**Table of distance to the site's neighbours and change in volume per atom for iridium-doped crystals**

Calculations with MACE-MPA-0 in MACE gave distance to the site's neighbours and change in volume per atom for 10 iridium-doped crystals, as tabulated below.

<table>
<tr><th>crystal</th><th>crystal structure</th><th>defect</th><th>mean distance to neighbours (Å)</th><th>change in volume (%)</th></tr>
<tr><td>HgPt5P</td><td>P4/mmm</td><td>Ir-doped, cell of 28 atoms</td><td>2.8781</td><td>−0.3</td></tr>
<tr><td>TiPt3</td><td>Cu3Au type</td><td>Ir-doped, cell of 32 atoms</td><td>2.7687</td><td>−0.3</td></tr>
<tr><td>ZnPt3</td><td>Cu3Au type</td><td>Ir-doped, cell of 32 atoms</td><td>2.7595</td><td>−0.3</td></tr>
<tr><td>AlRu</td><td>CsCl type</td><td>Ir-doped, cell of 32 atoms</td><td>2.6075</td><td>0.8</td></tr>
<tr><td>CoNiCu2</td><td>Cm</td><td>Ir-doped, cell of 24 atoms</td><td>2.5655</td><td>1.6</td></tr>
<tr><td>CoNi</td><td>WC type</td><td>Ir-doped, cell of 36 atoms</td><td>2.5357</td><td>1.2</td></tr>
<tr><td>OsAs2</td><td>Pnnm</td><td>Ir-doped, +0.5% biaxial strain in the (010) plane, cell of 24 atoms</td><td>2.4981</td><td>0.1</td></tr>
<tr><td>FeAs2</td><td>Pnnm</td><td>Ir-doped, cell of 24 atoms</td><td>2.4652</td><td>2.4</td></tr>
<tr><td>SrTiO3</td><td>I4/mcm</td><td>Ir-doped, cell of 40 atoms</td><td>2.0054</td><td>0.6</td></tr>
<tr><td>Si3N4</td><td>P6_3/m</td><td>Ir-doped, cell of 42 atoms</td><td>1.9385</td><td>1.9</td></tr>
</table>

Crystals with a larger change in volume per atom mostly have a smaller distance to the site's neighbours. Ir-doped CoNiCu2 and Ir-doped SrTiO3 run against this tendency. Ir-doped CoNiCu2 has the larger change in volume per atom, 1.6 % against 0.6 %, yet its distance to the site's neighbours is larger: 2.5655 Å against 2.0054 Å. Ir-doped AlRu and Ir-doped OsAs2 also break the tendency. Ir-doped AlRu has the larger change in volume per atom of the two, 0.8 % against 0.1 %, but its distance to the site's neighbours of 2.6075 Å is larger than the 2.4981 Å of Ir-doped OsAs2. Mean distance to the site's neighbours is 2.8021 Å for the 3 crystals that contain platinum and 2.3737 Å for the rest.